Crystals that contain aluminium and their calculated minimum direct gaps

For 10 crystals that contain aluminium, we calculated the minimum direct gaps with GLLB-SC, using GPAW 26.7.0, and collect the results in the following table. The geometries entering these calculations come from a prior relaxation with PBEsol. The mean atomic mass in the table is not a result of the calculations. It follows directly from the chemical formula.

```
crystal           minimum direct gap (eV)  mean atomic mass (u)
Al2SbAs (Pmn2_1)                     1.62                  62.7
AlInSbP (Pmm2)                       0.82                  73.6
AlGaO3 (Cm)                          5.88                  28.9
AlBN2 (R3m)                          6.22                  16.5
Al4GaInN6 (P3m1)                     2.67                  31.4
SrAlGeH (P3m1)                       2.08                  47.1
InAlSb2 (P-4m2)                      1.21                  96.3
Al3Ga2InAs6 (Pm)                     1.48                  65.4
Ga3AlAs4 (P-4m2)                     1.47                  67.0
AlH3 (R-3c)                          5.71                   7.5
```

The minimum direct gap ranges from 0.82 eV for AlInSbP to 6.22 eV for AlBN2. In most cases, a larger minimum direct gap goes together with a lower mean atomic mass. The trend does not hold for AlGaO3 and AlH3. Although AlGaO3 has the larger minimum direct gap of the two (5.88 eV against 5.71 eV), its mean atomic mass is higher than that of AlH3 (28.9 u against 7.5 u).